Calculated lattice parameter a and maximum zone-centre phonon frequency without LO shift of crystals of space group Pa-3 that contain sulfur

Listed below are 6 crystals of space group Pa-3 that contain sulfur with their lattice parameter a and maximum zone-centre phonon frequency without LO shift. All values were calculated with PBE, using VASP.

| crystal | a (Å) | max. phonon at Γ, no LO shift (cm⁻¹) |
|---|---|---|
| CdS2 | 6.404 | 477.45 |
| SnS2 | 6.391 | 296.22 |
| HgS2 | 6.543 | 471.35 |
| GeS2 | 6.048 | 270.71 |
| ZnS2 | 5.997 | 480.41 |
| HfS2 | 6.287 | 343.91 |

Knowing the lattice parameter a of a crystal in this table says little about its maximum zone-centre phonon frequency without LO shift. In the series ZnS2 5.997 Å, CdS2 6.404 Å, HgS2 6.543 Å, one element moves down a group and the lattice parameter a rises at each step. HgS2 has the largest lattice parameter a in the table, at 6.543 Å, and ZnS2 the smallest, at 5.997 Å.